**Band gap, lattice parameter c and volume per atom of crystals of space group Cmmm that contain oxygen**

This table covers 8 crystals of space group Cmmm that contain oxygen. It shows the band gap, lattice parameter c and volume per atom of each. The values were computed with AM05, using Quantum ESPRESSO.

\begin{tabular}{lrrr}
\hline
crystal & band gap (eV) & c (Å) & volume per atom (Å³) \\
\hline
Ta2O5 & 2.128 & 3.8681 & 13.86 \\
ZrHfO4 & 3.655 & 3.2279 & 12.66 \\
ZrSnO4 & 2.084 & 3.2160 & 12.58 \\
HfSnO4 & 2.241 & 3.2013 & 12.40 \\
HfTiO4 & 2.159 & 3.0935 & 11.45 \\
TiSnO4 & 1.716 & 3.0707 & 11.33 \\
GeSnO4 & 0.832 & 3.0607 & 10.85 \\
HfSiO4 & 1.830 & 2.9542 & 10.21 \\
\hline
\end{tabular}

Ta2O5 has the largest volume per atom in the table, at 13.86 Å³. HfSiO4 has the smallest, at 10.21 Å³. The crystals stand in the same order by volume per atom as by lattice parameter c. This holds for every one of them. In the series TiSnO4 11.33 Å³, ZrSnO4 12.58 Å³, HfSnO4 12.40 Å³, one element moves down its group. The volume per atom neither rises nor falls all the way. AM05 usually gives band gaps below the measured values.